For 7 films with (010) faces, the following table gives the work function and surface energy as calculated with PBE in GPAW.

| crystal | crystal structure | film | work function (eV) | surface energy (J/m²) |
|---|---|---|---|---|
| Te(010) | Pm-3m | 11.4 Å | 4.66 | 0.235 |
| SrZn2Si2(010) | Imm2 | 8.9 Å | 3.48 | 0.609 |
| InS(010) | Pnnm | 5.3 Å | 4.68 | 0.638 |
| MgZn2CdO4(010) | Amm2 | 4.0 Å | 5.62 | 2.386 |
| ZrHfWN3(010) | Imm2 | 8.9 Å | 2.59 | 1.229 |
| ScCoSi(010) | Pnma | 6.0 Å | 4.04 | 2.056 |
| WSiGe(010) | Cmmm | 16.2 Å | 4.32 | 1.742 |

The surface energy ranges from 0.235 J/m² for Te(010) up to 2.386 J/m² for MgZn2CdO4(010). Knowing the work function of a crystal here tells you little about its surface energy.